### Results for selenium-doped crystals: distance to the site's neighbours, change in volume per atom and substitution energy

Here you find 6 selenium-doped crystals. For each of them, the distance to the site's neighbours, change in volume per atom and substitution energy were calculated with SevenNet-0 in SevenNet 0.13.0, and the table shows the results.

| crystal | crystal structure | defect | mean distance to neighbours (Å) | change in volume (%) | substitution energy (eV) |
|---|---|---|---|---|---|
| Al4SbAs3 | Pmm2 | Se-doped, cell of 32 atoms | 2.5186 | -1.7 | -1.00 |
| LuBi2ClO4 | P4/mmm | Se-doped, cell of 32 atoms | 3.5981 | -1.0 | 2.01 |
| LiNbO3 | R-3 | Se-doped, cell of 40 atoms | 2.6136 | 6.8 | 3.59 |
| Hf3O | R-3c | Se-doped, cell of 32 atoms | 2.4627 | 3.3 | 4.10 |
| AlAgO2 | P6_3/mmc | Se-doped, cell of 32 atoms | 2.4621 | 5.5 | 4.15 |
| Si5GeN8 | Pm | Se-doped, cell of 28 atoms | 2.3494 | 4.4 | 4.52 |

Crystals with a higher substitution energy tend to have a smaller distance to the site's neighbours. Se-doped LuBi2ClO4 and Se-doped Al4SbAs3 go against this tendency. The substitution energy is 2.01 eV for Se-doped LuBi2ClO4 and -1.00 eV for Se-doped Al4SbAs3, so it is higher for Se-doped LuBi2ClO4, but the distance to the site's neighbours of Se-doped LuBi2ClO4 is larger: 3.5981 Å compared with 2.5186 Å. Of all crystals in the table, Se-doped LuBi2ClO4 has the largest distance to the site's neighbours (3.5981 Å), and Se-doped Si5GeN8 has the smallest distance to the site's neighbours (2.3494 Å).

We treat the defects as neutral and take the pure elements as the source and sink for the exchanged atoms.